# Density, elastic constant C11 and Debye temperature in crystals of space group R3 that contain tin

For 7 crystals of space group R3 that contain tin, the density, elastic constant C11 and Debye temperature given below were obtained from PET-MAD-S 1.6 calculations performed in UPET.

| crystal | density (g/cm³) | C11 (GPa) | elastic Debye temperature (K) |
|---|---|---|---|
| CuAuSn2 | 9.90 | 110 | 189.8 |
| Cu3Au2PdSn6 | 9.54 | 112 | 200.0 |
| Cu3AuPd2Sn6 | 9.11 | 111 | 203.2 |
| Ru4GeSn3 | 10.43 | 228 | 319.2 |
| Al3Pd4Sn | 8.43 | 215 | 342.1 |
| GeSn6C5 | 6.57 | 209 | 399.1 |
| Ge3Sn3N8 | 6.17 | 250 | 465.2 |

Among the entries, the highest elastic constant C11 belongs to Ge3Sn3N8, at 250 GPa, and the lowest to CuAuSn2, at 110 GPa. For the majority of entries, a higher elastic constant C11 is accompanied by a higher Debye temperature. The tendency does not hold for Ru4GeSn3 relative to GeSn6C5: with 228 GPa against 209 GPa, Ru4GeSn3 has the higher elastic constant C11, but its Debye temperature of 319.2 K is lower than that of GeSn6C5, 399.1 K.